## Calculated ionisation energy and band gap for single layers

For 10 single layers, the table gives the ionisation energy and band gap. These values come from calculations with rev-vdW-DF2, carried out in CP2K. The crystal structures were relaxed beforehand with r2SCAN+D3(BJ).

| crystal | ionisation energy (eV) | band gap (eV) |
|---|---|---|
| CdMoTeO6 | 8.2 | 3.3 |
| HfS2 | 6.6 | 1.4 |
| Hf4TiSnS12 | 6.6 | 0.5 |
| ZrHf3Se3S5 | 6.1 | 0.8 |
| Ga3In3Se4S2 | 5.9 | 1.6 |
| MoSeS | 5.8 | 1.6 |
| BaSnF4 | 5.7 | 4.1 |
| WMo2Se6 | 5.4 | 1.5 |
| WMoSe4 | 5.4 | 1.5 |
| TiGeTe6 | 5.0 | 0.4 |

The largest band gap in the table belongs to BaSnF4, at 4.1 eV, and the smallest to TiGeTe6, at 0.4 eV. We see no systematic link between the ionisation energy and the band gap among these crystals.